## Calculated band gap, electron affinity and ionisation energy for films with (100) faces that contain oxygen

Below are 8 films with (100) faces that contain oxygen with their band gap, electron affinity and ionisation energy. All values were calculated with PW91 using SIESTA 5.4.2. All structures were relaxed with PBEsol before these calculations.

| crystal | crystal structure | film | band gap (eV) | electron affinity (eV) | ionisation energy (eV) |
|---|---|---|---|---|---|
| Sr2ZrHfO6(100) | I4/m | 11.5 Å | 3.87 | 1.8 | 5.68 |
| LaTaSi2O8(100) | I-4m2 | 10.3 Å | 2.99 | 3.9 | 6.91 |
| HfO2(100) | – | 7 Å, O at the surface | 3.73 | 2.0 | 5.70 |
| SrZrO3(100) | Pnma | 5.8 Å | 3.66 | 1.0 | 4.68 |
| YAlO3(100) | Pnma | 5.3 Å | 3.40 | 2.3 | 5.73 |
| VSnO4(100) | Cmmm | 13.0 Å | 0.35 | 6.3 | 6.67 |
| Ga2O3(100) | C2/m | 17.9 Å | 2.18 | 4.9 | 7.05 |
| ZrO2(100) | P4_2/nmc | 7.2 Å | 3.42 | 2.4 | 5.82 |

Values of band gap range from 0.35 eV for VSnO4(100) to 3.87 eV for Sr2ZrHfO6(100). On the whole, the electron affinity falls as the band gap rises. Sr2ZrHfO6(100) and SrZrO3(100) run against this: Sr2ZrHfO6(100) has the larger band gap (3.87 eV against 3.66 eV), yet its electron affinity is larger, 1.8 eV against 1.0 eV. Averaged over the 3 crystals that contain zirconium, the band gap is 3.65 eV. The remaining crystals average 2.53 eV.